## Films with (10-10) faces and their calculated ionisation energy, band gap and electron affinity

Calculated values of the ionisation energy, band gap and electron affinity are reported for 7 films with (10-10) faces. All calculations were performed with GPAW at the LDA level. The crystal structures had been relaxed beforehand with PBE.

```
crystal         crystal structure    film  ionisation energy (eV)  band gap (eV)  electron affinity (eV)
BN(10-10)                wurtzite   4.4 Å                   6.059           4.47                    1.59
Al6As5P(10-10)               P31m  18.1 Å                   5.533           1.43                    4.11
MgZnO2(10-10)                R-3m   5.3 Å                   5.260           0.92                    4.34
CdTe(10-10)              wurtzite   8.1 Å                   5.575           1.23                    4.35
ZnS(10-10)                 P6_3mc  11.1 Å                   5.289           0.67                    4.62
CdSe(10-10)              wurtzite   7.6 Å                   5.997           1.25                    4.75
AlInS3(10-10)                 R-3   7.3 Å                   6.555           1.31                    5.25
```

A larger band gap is generally accompanied by a higher ionisation energy, although the trend is not strict. One counterexample is found in Al6As5P(10-10), whose band gap is larger than that of CdSe(10-10) (1.43 eV against 1.25 eV) while its ionisation energy is lower (5.533 eV against 5.997 eV).